# Crystals of space group C2/m and their Debye temperature and minimum optical phonon frequency

Calculated values of Debye temperature and minimum optical phonon frequency are reported here for 19 crystals of space group C2/m. They were obtained with LAMMPS at the EAM level.

| crystal | elastic Debye temperature (K) | min. optical phonon at Γ (cm⁻¹) |
|---|---|---|
| FeNi6 | 441.9 | 124.6 |
| CoNi2Cu | 433.5 | 134.4 |
| Al5Cu | 429.4 | 119.5 |
| TaMo7 | 429.0 | 128.3 |
| Al7Ni | 420.6 | 78.5 |
| TaW2Mo2 | 373.7 | 99.7 |
| Fe2CoNi4Pd | 373.7 | 97.8 |
| Ni4Pd | 373.0 | 121.2 |
| CoCu3 | 365.9 | 112.7 |
| TiW4 | 364.9 | 109.6 |
| Ta2WMo2 | 345.9 | 90.6 |
| Ta4Co7Cu | 331.8 | 60.7 |
| FePd | 322.7 | 97.5 |
| Co2NiPt | 307.9 | 105.0 |
| Ni2PdPt | 294.1 | 103.5 |
| FeCo6Pt7 | 285.2 | 48.3 |
| CoNi2Pt3 | 276.2 | 84.0 |
| CoCu2Ag | 255.3 | 86.5 |
| CoCuAu2 | 227.3 | 86.3 |

The minimum optical phonon frequency and the Debye temperature are positively correlated in this set, in that a higher minimum optical phonon frequency usually goes together with a higher Debye temperature. A comparison of Co2NiPt and Al7Ni runs against this tendency. Co2NiPt has the higher minimum optical phonon frequency of the two (105.0 cm⁻¹ against 78.5 cm⁻¹), while its Debye temperature (307.9 K) is lower than that of Al7Ni (420.6 K).

Averaged over the 4 crystals that contain platinum, the Debye temperature is 290.9 K. For the other crystals the average is 365.9 K. FeNi6 shows the highest Debye temperature of all entries, 441.9 K. At the other end of the range lies CoCuAu2, with 227.3 K.